**Table of mean nearest-neighbour distance and reflectance at 589 nm for crystals of space group Pmm2**

Below are 6 crystals of space group Pmm2 with their mean nearest-neighbour distance and reflectance at 589 nm. The values come from r2SCAN calculations run in VASP. No calculation lies behind the mean atomic mass. It follows directly from the formula.

| crystal | mean nearest-neighbour distance (Å) | mean atomic mass (u) | reflectance at 589 nm (%) |
|---|---|---|---|
| Ag3Au3Sn2 | 2.872 | 143.99 | 74 |
| ZnIn2SnSb4 | 2.746 | 112.60 | 39 |
| GaInSbAs | 2.591 | 95.31 | 39 |
| GaBSbAs | 2.294 | 69.30 | 38 |
| AlGaSbAs | 2.530 | 73.35 | 37 |
| AlGaTeS2 | 2.344 | 57.69 | 21 |

- Ag3Au3Sn2 has the highest reflectance at 589 nm in the table, 74 %. The lowest reflectance at 589 nm belongs to AlGaTeS2, at 21 %.
- As a rule here, the reflectance at 589 nm is higher in crystals whose mean atomic mass is higher.
- AlGaSbAs and GaBSbAs go against this. Although AlGaSbAs has the higher mean atomic mass of the two (73.35 u and 69.30 u), its reflectance at 589 nm of 37 % is lower than the 38 % of GaBSbAs.